## Computed ionisation energy, band gap and electron affinity in single layers

Here I collect 14 single layers together with their ionisation energy, band gap and electron affinity. All values come from my own r2SCAN calculations in GPAW 26.7.0. The crystal structures had been relaxed beforehand with a different method, PBE.

```
crystal      ionisation energy (eV)  band gap (eV)  electron affinity (eV)
HfTiSe4                        5.56            0.2                    5.40
ZrPtSe4                        5.46            0.4                    5.05
ZrHf3Te4Se4                    4.88            0.5                    4.82
MnPtSe4                        5.63            0.5                    5.13
GaGeBiSe4                      5.55            0.7                    4.81
Sc2Te3                         5.69            0.9                    4.76
MnBi2Se4                       5.56            1.0                    4.58
HfPtS4                         6.40            1.1                    5.29
Bi2Se3                         6.25            1.2                    5.07
Bi2Te3                         5.66            1.2                    4.43
Bi2S3                          6.68            1.4                    5.31
CrI2Cl                         6.40            1.7                    4.74
Ga3TeSe2                       5.86            2.2                    3.70
GaS                            6.55            2.8                    3.75
```

I find the highest ionisation energy for Bi2S3, at 6.68 eV, and the lowest for ZrHf3Te4Se4, at 4.88 eV. Where the band gap is larger, the ionisation energy is mostly higher as well. Compare ZrHf3Te4Se4 and HfTiSe4. The band gap is 0.5 eV for ZrHf3Te4Se4 and 0.2 eV for HfTiSe4, the ionisation energy 4.88 eV and 5.56 eV. Here the crystal with the larger band gap has the lower ionisation energy, contrary to the trend. The 3 crystals that contain sulfur have a mean ionisation energy of 6.54 eV, the others one of 5.68 eV.